For 10 films with (110) faces, we calculated the mean nearest-neighbour distance, ionisation energy and surface energy with PBE, using VASP, and the results are collected in the table below.

| crystal | crystal structure | film | mean nearest-neighbour distance (Å) | ionisation energy (eV) | surface energy (J/m²) |
|---|---|---|---|---|---|
| TiNiSi(110) | half-Heusler | 9.9 Å | 2.353 | 4.1 | 2.34 |
| SiO2(110) | rutile | 9.0 Å | 1.746 | 7.7 | 1.17 |
| SrS(110) | rock salt | 12.8 Å | 2.935 | 4.1 | 0.81 |
| SnO2(110) | I-42d | 10.3 Å | 1.990 | 7.8 | 0.44 |
| AlCuTe2(110) | I-42d | 8.6 Å | 2.573 | 5.0 | 0.32 |
| RbBr(110) | rock salt | 12.4 Å | 3.429 | 5.4 | 0.19 |
| TlI(110) | rock salt | 12.6 Å | 3.451 | 5.3 | 0.13 |
| KI(110) | CsCl type | 9.2 Å | 3.709 | 5.0 | 0.12 |
| AgBiO2(110) | Pmc2_1 | 3.5 Å | 2.113 | 3.9 | 0.12 |
| CsI(110) | CsCl type | 9.9 Å | 4.002 | 4.9 | 0.11 |

The highest surface energy in the table belongs to TiNiSi(110) (2.34 J/m²), and the lowest belongs to CsI(110) (0.11 J/m²). As a rule, though not without exceptions, a larger mean nearest-neighbour distance goes along with a lower surface energy in this set. The trend does not hold for SrS(110) and AgBiO2(110). Although the mean nearest-neighbour distance of SrS(110), 2.935 Å, is larger than that of AgBiO2(110), 2.113 Å, its surface energy is higher, at 0.81 J/m² against 0.12 J/m². Another case that runs against the trend involves TiNiSi(110) and SnO2(110). Although the mean nearest-neighbour distance of TiNiSi(110) is larger (2.353 Å versus 1.990 Å), its surface energy (2.34 J/m²) is higher than that of SnO2(110) (0.44 J/m²). The mean surface energy is 0.12 J/m² among the 3 crystals that contain iodine and 0.77 J/m² among the rest.